For this table we took 8 crystals of two elements and ran PBEsol calculations in VASP 6.6.1 to get their maximum zone-centre phonon frequency without LO shift, entropy at 298 K and elastic constant C13.

```
crystal           max. phonon at Γ, no LO shift (cm⁻¹)  entropy at 298 K (J/(K·mol of atoms))  C13 (GPa)
RbCl (CsCl type)                                   102                                     47      14.60
YCd (CsCl type)                                    129                                     46      33.47
K3P (P6_3/mmc)                                     171                                     46       5.26
HgS (P6_3mc)                                       284                                     44      43.87
AlAs (wurtzite)                                    357                                     28      36.48
MoSi2 (P6_222)                                     416                                     20     130.84
GaN (wurtzite)                                     677                                     16      91.64
LiO (P6_3/mmc)                                     829                                     15      15.22
```

As a tendency rather than a strict rule, the crystals with the higher entropies at 298 K had the lower maximum zone-centre phonon frequencies without LO shift. Looking down the maximum zone-centre phonon frequency without LO shift column, LiO came out on top with 829 cm⁻¹, while RbCl was at the other end with 102 cm⁻¹.